# Comparing films with (100) faces by minimum direct gap, electron affinity and ionisation energy

The table below lists the minimum direct gap, electron affinity and ionisation energy of 11 films with (100) faces, all calculated with LDA in VASP. The structures used here come from an earlier relaxation with PBE, a different method from the one used for the values.

```
crystal        crystal structure    film  minimum direct gap (eV)  electron affinity (eV)  ionisation energy (eV)
Y2ScInN4(100)              I-4m2   4.8 Å                      1.0                    2.81                   3.795
MgSiN2(100)               Pna2_1   5.3 Å                      2.3                    2.84                   5.125
Al2O3(100)                  C2/m   5.8 Å                      4.1                    3.27                   7.325
LiGeBO4(100)                 I-4   6.8 Å                      3.3                    4.19                   7.470
Al2SeS(100)               Pmn2_1  11.2 Å                      1.1                    4.30                   5.448
AlGaO3(100)                 C2/m   6.0 Å                      3.0                    4.56                   7.527
SiGe2Pb(100)              Pmn2_1   8.4 Å                      0.3                    4.67                   4.853
CO2(100)                P4_12_12   6.1 Å                      4.9                    4.82                   9.684
NaAuO2(100)                 C2/m  11.9 Å                      1.2                    5.10                   5.875
SiO2(100)               P4_32_12  10.2 Å                      2.1                    5.33                   7.443
TiO2(100)               P4_2/mnm  11.6 Å                      2.0                    5.98                   7.935
```

The ionisation energy and the minimum direct gap move together for most of these crystals, a higher ionisation energy generally coming with a larger minimum direct gap. The trend is not without exceptions. The ionisation energy of TiO2(100) is higher than that of Al2O3(100), 7.935 eV compared with 7.325 eV, but the minimum direct gap of TiO2(100) is smaller: 2.0 eV against 4.1 eV. Although Al2O3(100) and SiO2(100) barely differ in ionisation energy (7.325 eV and 7.443 eV), their minimum direct gap is clearly different (4.1 eV and 2.1 eV). No crystal in the table has a minimum direct gap above that of CO2(100), which comes to 4.9 eV, and none falls below that of SiGe2Pb(100), at 0.3 eV. The 7 crystals that contain oxygen have a mean minimum direct gap of 2.9 eV, against 1.2 eV for the rest.